# Computed values of density and mean nearest-neighbour distance for crystals of space group R-3m that contain silver

For this report, the density and mean nearest-neighbour distance of 12 crystals of space group R-3m that contain silver were calculated with PET-OMat-S using UPET 0.3.1, and the results are collected in the following table.

```
crystal	density (g/cm³)	mean nearest-neighbour distance (Å)
Ag6Au7	13.6	2.804
AgMo	10.2	2.780
Ag3Pd3Sn2	10.2	2.769
Ag	10.1	2.931
TiNb2Co4Ag	8.6	2.503
LuAgO2	8.3	2.117
Sc2AlAg5	7.4	2.834
BaGaAg2	6.4	2.914
LaAgO2	5.9	2.151
Li3Nd2Ag	5.0	3.051
Li3Ni3AgO8	4.9	2.020
Li4AlCu2Ag	4.3	2.570
```

Of all the crystals in the table, Li3Nd2Ag has the largest mean nearest-neighbour distance at 3.051 Å, while Li3Ni3AgO8 has the smallest mean nearest-neighbour distance at 2.020 Å. There is no clear link between the mean nearest-neighbour distance and the density in the data collected here. In terms of mean nearest-neighbour distance, Ag6Au7 and Sc2AlAg5 are almost the same (2.804 Å against 2.834 Å), whereas their density is clearly different (13.6 g/cm³ against 7.4 g/cm³).